Below are minimum direct gap, ionisation energy and electron affinity of 9 films that contain silicon. All values were calculated with LDA in GPAW. Geometries come from an earlier relaxation with PBEsol.

| crystal | crystal structure | film | minimum direct gap (eV) | ionisation energy (eV) | electron affinity (eV) |
|---|---|---|---|---|---|
| SiC(110) | zinc blende | 4.6 Å, H-capped | 2.767 | 5.407 | 2.8 |
| Sc2Si2O7(110) | C2/m | 5.1 Å | 3.611 | 7.269 | 3.7 |
| Si5Ge(010) | Imm2 | 11.6 Å, H-capped | 0.845 | 4.687 | 3.8 |
| Si3N4(0001) | P6_3/m | 5.8 Å | 2.332 | 6.466 | 4.1 |
| MgSiAs2(11-20) | – | 10 Å, As at the surface | 0.392 | 4.906 | 4.5 |
| SiO2(0001) | P3_221 | 5.5 Å | 3.729 | 8.261 | 4.6 |
| ZnSiO3(100) | C2/m | 11.8 Å | 1.411 | 6.759 | 5.4 |
| SnSiO4(100) | P-42_1m | 4.5 Å | 2.530 | 8.103 | 5.6 |
| SiGeO4(110) | I4_1md | 4.3 Å | 3.123 | 8.968 | 5.9 |

Minimum direct gap spans from 0.392 eV for MgSiAs2(11-20) to 3.729 eV for SiO2(0001). On the whole, ionisation energy follows minimum direct gap: the larger the minimum direct gap, the higher the ionisation energy, with exceptions. Compare SiC(110) and ZnSiO3(100). SiC(110) has a larger minimum direct gap (2.767 eV vs 1.411 eV), but its ionisation energy is lower: 5.407 eV vs 6.759 eV. Minimum direct gap averages 2.881 eV over the 5 crystals that contain oxygen and 1.584 eV over the remaining ones.